Outward shift of the neighbours, maximum shift of a host atom and defect formation energy across point defects in crystals that contain oxygen

Table entries give the outward shift of the neighbours, maximum shift of a host atom and defect formation energy for 13 point defects in crystals that contain oxygen. These values come from PBE calculations carried out in SIESTA.

```
crystal    crystal structure                                      defect  mean outward shift of neighbours (Å)  max. shift of a host atom (Å)  defect formation energy (eV)
MgZnO2                  R-3m         Mg-on-Zn antisite, cell of 28 atoms                                 -0.02                          0.023                        -2.658
Hf2GeSnO8               Cmm2  Hf vacancy (site 2 of 2), cell of 23 atoms                                  0.11                          0.171                        15.924
HfO2                       –         Hf vacancy, sheet, cell of 35 atoms                                  0.20                          0.203                        15.801
ReW2O9                  Cmmm   O vacancy (site 3 of 4), cell of 23 atoms                                  0.09                          0.203                         4.134
Zn2SnO4               spinel                Sn vacancy, cell of 27 atoms                                  0.21                          0.214                         8.248
TiIrO4                  Pmmm  Ir vacancy (site 2 of 2), cell of 23 atoms                                  0.17                          0.243                         3.652
PbSb2O6                P-31m                Sb vacancy, cell of 26 atoms                                  0.15                          0.247                        10.896
LiH2BrO                 Cmcm  Li vacancy (2-fold site), cell of 39 atoms                                  0.24                          0.249                         4.652
P2O5                    Fdd2   O vacancy (site 2 of 3), cell of 41 atoms                                 -0.22                          0.283                         1.453
Li2CuO2                 Immm                Cu vacancy, cell of 24 atoms                                  0.18                          0.338                         1.506
SnSiO4                  Cmmm                Sn vacancy, cell of 23 atoms                                  0.10                          0.352                         7.915
TiSn3O8                 Cmmm  Sn vacancy (site 1 of 2), cell of 23 atoms                                  0.17                          0.590                        10.080
W3MoO12                   P4   W vacancy (site 3 of 3), cell of 31 atoms                                 -0.40                          1.784                        16.493
```

There is no discernible relation between the outward shift of the neighbours and the maximum shift of a host atom in these data. All defects are taken as neutral. The energies are given for atoms exchanged with the pure elements.